Results for films that contain chlorine: surface energy, mean nearest-neighbour distance and band gap

The following table covers 9 films that contain chlorine. It shows their calculated surface energy, mean nearest-neighbour distance and band gap, obtained with PBEsol in GPAW 26.7.0.

| crystal | crystal structure | film | surface energy (J/m²) | mean nearest-neighbour distance (Å) | band gap (eV) |
|---|---|---|---|---|---|
| LiInAsCl(11-20) | R3m | 4.2 Å | 0.4 | 2.42 | 2.1 |
| AgBiSCl2(100) | Cmcm | 8.0 Å | 0.3 | 2.57 | 1.6 |
| Rb2PdCl6(111) | Fm-3m | 22.7 Å | 0.1 | 2.57 | 1.2 |
| Cs2GeCl6(111) | Fm-3m | 11.8 Å | 0.1 | 2.59 | 2.3 |
| BaPCl(010) | Cc | 4.7 Å | 0.2 | 2.53 | 1.1 |
| Na2BrCl(110) | P4/mmm | 8.7 Å | 0.1 | 2.83 | 4.6 |
| Cs2BrCl(11-20) | R-3m | 10.0 Å | 0.2 | 3.37 | 4.0 |
| RbKCl2(11-20) | R-3m | 4.5 Å | 0.2 | 2.99 | 4.6 |
| K4NaCl5(001) | I4/m | 6.1 Å | 0.1 | 2.94 | 5.0 |

Compare the columns for mean nearest-neighbour distance and band gap. Where the mean nearest-neighbour distance is larger, the band gap is mostly larger too. The tendency does not hold everywhere. Take Rb2PdCl6(111) and LiInAsCl(11-20). The mean nearest-neighbour distance of Rb2PdCl6(111) is 2.57 Å and that of LiInAsCl(11-20) is 2.42 Å, so Rb2PdCl6(111) has the larger mean nearest-neighbour distance. Even so, the band gap of Rb2PdCl6(111) is smaller than that of LiInAsCl(11-20), 1.2 eV compared with 2.1 eV. For the mean nearest-neighbour distance, the two ends of the range are Cs2BrCl(11-20) and LiInAsCl(11-20). Cs2BrCl(11-20) sits at the top with 3.37 Å, and LiInAsCl(11-20) sits at the bottom with 2.42 Å.